Crystals that contain iridium: minimum optical phonon frequency, volume per atom, bulk modulus and maximum zone-centre phonon frequency without LO shift

We calculated minimum optical phonon frequency, volume per atom, bulk modulus and maximum zone-centre phonon frequency without LO shift for 10 crystals that contain iridium. All values come from MACE-MPA-0 calculations carried out in MACE.

```
crystal    structure  min. optical phonon at Γ (cm⁻¹)  volume per atom (Å³)  bulk modulus (GPa)  max. phonon at Γ, no LO shift (cm⁻¹)
PtIrSi            Pm                             34.4                  14.4               228.1                                   410
Ti6AgIr         Pm-3                             64.8                  16.0               141.1                                   255
Ba2TaIrO6     P4/mmm                             65.0                  14.1               159.4                                   639
PdIrSi2       Pmc2_1                             67.2                  14.7               169.9                                   374
PdIrSi2       Pmn2_1                             72.5                  14.7               176.9                                   376
PdIrSi2       P2_1/m                             78.5                  14.7               165.2                                   381
AlIr2Si2       P-3m1                            106.8                  15.1               207.2                                   370
CoIrRuW         Pmmm                            113.5                  13.6               321.0                                   203
CuIr          P4/mmm                            143.6                  13.3               217.2                                   209
FeCoIrSi       F-43m                            171.5                  12.4               245.2                                   280
```

In bulk modulus, the table spans from Ti6AgIr, at 141.1 GPa, up to CoIrRuW, at 321.0 GPa. There is a general tendency for a larger volume per atom to go with a lower bulk modulus. The tendency does not hold for AlIr2Si2 and Ba2TaIrO6. Although the volume per atom of AlIr2Si2 is larger (15.1 Å³ compared with 14.1 Å³), its bulk modulus of 207.2 GPa is higher than the 159.4 GPa of Ba2TaIrO6.